Crystals that contain tellurium: formation energy, density and mean nearest-neighbour distance

In this section I turn to 8 crystals that contain tellurium. Their formation energy, density and mean nearest-neighbour distance, as listed below, come from calculations with PET-MAD-S 1.6 that I carried out in UPET. I have included the mean atomic mass for reference. It is taken from the formula, not computed.

```
crystal             formation energy (eV/atom)  mean atomic mass (u)  density (g/cm³)  mean nearest-neighbour distance (Å)
Sn3Te2Se (I4/mmm)                       -0.311                   115            6.181                               3.0743
ZrCdCu2Te4 (Aem2)                       -0.403                   105            5.766                               2.6170
Sn2Te5 (C2/m)                           -0.100                   125            5.686                               2.8801
Cd4Te3Se (P-43m)                        -0.618                   114            5.628                               2.7478
Mg2ZnCd2HgTe6 (C2)                      -0.688                   109            5.388                               2.7471
Al2TeC (R3m)                            -0.072                    48            4.179                               2.1454
WTeS6 (P4/mmm)                           0.400                    63            3.582                               2.3645
K9Te3HF2 (P-3m1)                        -1.610                    52            2.945                               2.8325
```

On the whole, crystals with a larger mean nearest-neighbour distance also have a higher mean atomic mass, although the rule is not without exceptions. Consider K9Te3HF2 and ZrCdCu2Te4. The mean nearest-neighbour distance is 2.8325 Å for K9Te3HF2 and 2.6170 Å for ZrCdCu2Te4, so K9Te3HF2 has the larger mean nearest-neighbour distance. Its mean atomic mass, however, is lower: 52 u, as against 105 u. Of the crystals in the table, Sn3Te2Se has the largest mean nearest-neighbour distance, 3.0743 Å, and Al2TeC the smallest, 2.1454 Å.